Computed volume per atom and transverse speed of sound of crystals that contain tin

This table holds volume per atom and transverse speed of sound of 11 crystals that contain tin. None of it is measured. I calculated everything with PBE+D3(BJ) in CP2K.

| crystal | volume per atom (Å³) | transverse speed of sound (km/s) |
|---|---|---|
| InSn (NiAs type) | 29.130 | 1.095 |
| CdSnAs2 (R-3m) | 22.840 | 2.069 |
| SnSeS (Imma) | 25.234 | 2.221 |
| Sn3N4 (P6_3/m) | 16.950 | 2.231 |
| SnAs (rock salt) | 23.863 | 2.410 |
| SnS2 (Fd-3m) | 23.522 | 2.548 |
| Sn2AsP (P4/mmm) | 22.692 | 2.566 |
| SnP (rock salt) | 21.425 | 2.771 |
| BaSnO3 (cubic perovskite) | 14.741 | 3.666 |
| MgSnO3 (R-3) | 11.736 | 3.763 |
| SrSnO3 (cubic perovskite) | 13.912 | 3.865 |

Crystals with a higher transverse speed of sound mostly have a smaller volume per atom. Compare SnAs and CdSnAs2. The transverse speed of sound of SnAs is higher (2.410 km/s against 2.069 km/s), but its volume per atom, 23.863 Å³, is larger than that of CdSnAs2, 22.840 Å³. Of all entries, SrSnO3 has the highest transverse speed of sound (3.865 km/s) and InSn the lowest (1.095 km/s).